Crystals of three elements, calculated elastic constant C33, Young's modulus, Debye temperature and volume per atom

Each row gives elastic constant C33, Young's modulus, Debye temperature and volume per atom for one of 8 crystals of three elements. The numbers were calculated with LDA, using Quantum ESPRESSO 7.5.

| crystal | structure | C33 (GPa) | Young's modulus (GPa) | elastic Debye temperature (K) | volume per atom (Å³) |
|---|---|---|---|---|---|
| GaB2P3 | P3m1 | 325.2 | 213.8 | 668.43 | 13.84 |
| Zn2TeSe | P3m1 | 122.0 | 71.0 | 249.26 | 24.26 |
| Al2PN | R-3m | 328.5 | 154.6 | 596.23 | 11.56 |
| Hf3TiB8 | P6/mmm | 489.2 | 602.3 | 800.26 | 9.25 |
| SrIn2H2 | P-3m1 | 51.5 | 78.1 | 293.58 | 17.91 |
| ZrSiO4 | I4_1/amd | 491.8 | 278.1 | 715.79 | 10.67 |
| ScInO3 | P6_3/mmc | 273.7 | 173.3 | 491.79 | 12.32 |
| Al2AsP | R-3m | 153.1 | 128.0 | 459.20 | 16.71 |

The Young's modulus ranges from 71.0 GPa for Zn2TeSe to 602.3 GPa for Hf3TiB8. Crystals with a higher Young's modulus mostly have a higher Debye temperature as well. ScInO3 and Al2PN go against this tendency. ScInO3 has the higher Young's modulus (173.3 GPa against 154.6 GPa), but its Debye temperature is lower (491.79 K against 596.23 K).